Density and mean nearest-neighbour distance for crystals of two elements

The table lists the density and mean nearest-neighbour distance of 9 crystals of two elements, calculated with PET-OMAD-S in UPET. The mean atomic mass is not calculated but follows from the formula.

| crystal | density (g/cm³) | mean nearest-neighbour distance (Å) | mean atomic mass (u) |
|---|---|---|---|
| ZrS2 (P2_1/c) | 4.343 | 2.534 | 51.78 |
| Ga2O3 (C2/c) | 4.790 | 1.863 | 37.49 |
| TlBr (rock salt) | 6.699 | 3.278 | 142.14 |
| CdBi2 (I4_122) | 8.802 | 2.950 | 176.79 |
| InCu (P4/mmm) | 8.896 | 2.825 | 89.18 |
| TaPd5 (C2/m) | 13.335 | 2.712 | 118.84 |
| NaAu5 (P6/mmm) | 13.999 | 2.834 | 167.97 |
| Re3Mo (P-6m2) | 18.362 | 2.726 | 163.65 |
| TaW3 (Fm-3m) | 18.896 | 2.755 | 183.12 |

The density ranges from 4.343 g/cm³ for ZrS2 to 18.896 g/cm³ for TaW3. A higher density tends to go with a higher mean atomic mass.

InCu is an exception: its density is higher than that of TlBr (8.896 g/cm³ against 6.699 g/cm³), yet its mean atomic mass is lower (89.18 u against 142.14 u). The lower density of TlBr follows from its volume per atom, 35.2 Å³ against 16.6 Å³ for InCu, which outweighs its heavier atoms. The same reversal holds for TaPd5 relative to CdBi2: a higher density (13.335 g/cm³ against 8.802 g/cm³) together with a lower mean atomic mass (118.84 u against 176.79 u). CdBi2 has heavier atoms than TaPd5 but is still less dense, since its volume per atom of 33.4 Å³ exceeds the 14.8 Å³ of TaPd5. For CdBi2 the density is 8.802 g/cm³ and the mean atomic mass is 176.79 u. For InCu they are 8.896 g/cm³ and 89.18 u, so only the mean atomic mass differs clearly.